Values of Young's modulus, volume per atom and bulk modulus obtained for crystals that contain tantalum

For 11 crystals that contain tantalum, the Young's modulus, volume per atom and bulk modulus were calculated with PET-OMat-S using UPET, and the results are given in the following table.

```
crystal              Young's modulus (GPa)  volume per atom (Å³)  bulk modulus (GPa)
TaMn6PtN2 (P4/mmm)                     215                11.406              132.65
Ta6VSiC4 (P-6m2)                       249                13.124              239.18
Ta3Nb2C5 (R-3m)                        427                11.308              303.78
TaV5N6 (P-6m2)                         592                 9.040              344.71
TaV4N5 (P-6m2)                         591                 9.124              346.08
Ta3Al3C5 (P6_3/mmc)                    318                11.288              208.91
Ta3SiGe5 (C2)                          239                16.167              155.05
Ta2VMo3 (P4/mmm)                       143                16.098              218.65
Ta3W (P4/mmm)                          114                17.629              206.70
TaNbV2C4 (C2/m)                        439                10.219              281.25
TaNb5N6 (Amm2)                         526                11.084              321.31
```

The highest bulk modulus in the table was that of TaV4N5 (346.08 GPa), and the lowest was that of TaMn6PtN2 (132.65 GPa). A higher bulk modulus was usually found in the crystals whose Young's modulus was higher.

One exception was TaMn6PtN2, whose Young's modulus of 215 GPa was higher than the 114 GPa of Ta3W, while its bulk modulus, 132.65 GPa, was lower than that of Ta3W, 206.70 GPa. Averaged over the 3 crystals that contain niobium, the bulk modulus was 302.11 GPa, and over the remaining ones 231.49 GPa.